Computed mean nearest-neighbour distance and band gap for sheets that contain sulfur

Runs in SIESTA with LDA gave the mean nearest-neighbour distance and band gap of the 18 sheets that contain sulfur listed in the table.

| crystal | form | mean nearest-neighbour distance (Å) | band gap (eV) |
|---|---|---|---|
| Sb2TeSeS | 2 layers | 2.856 | 0.33 |
| Sn2SeS3 | 2 layers | 2.602 | 0.89 |
| Sc2Ge2S5 | single layer | 2.565 | 0.90 |
| InS | 4 layers | 2.517 | 1.01 |
| ZrHf2S6 | 2 layers | 2.513 | 0.83 |
| Bi2S2O | 2 layers | 2.511 | 0.61 |
| MoTeS | turned 180°, Te over Mo | 2.510 | 0.00 |
| TiSnSe2S2 | single layer | 2.506 | 0.00 |
| NbSeS | single layer | 2.497 | 0.00 |
| Ta3TeSeS4 | single layer | 2.481 | 0.00 |
| Ga2In6Se3S5 | single layer | 2.467 | 1.94 |
| W2Se3S | 2 layers | 2.461 | 1.33 |
| Al4Te2SeS | single layer | 2.456 | 1.62 |
| GaInS2 | 2 layers | 2.426 | 1.54 |
| WMoS4 | 3 layers | 2.390 | 0.93 |
| Ga3Se2S | single layer | 2.386 | 2.34 |
| CuS | single layer | 2.275 | 0.00 |
| FeS | single layer | 2.140 | 0.00 |

The largest mean nearest-neighbour distance in the table was found for Sb2TeSeS, at 2.856 Å. The smallest mean nearest-neighbour distance was that of FeS, at 2.140 Å. Across these crystals, the mean nearest-neighbour distance showed no clear dependence on the band gap.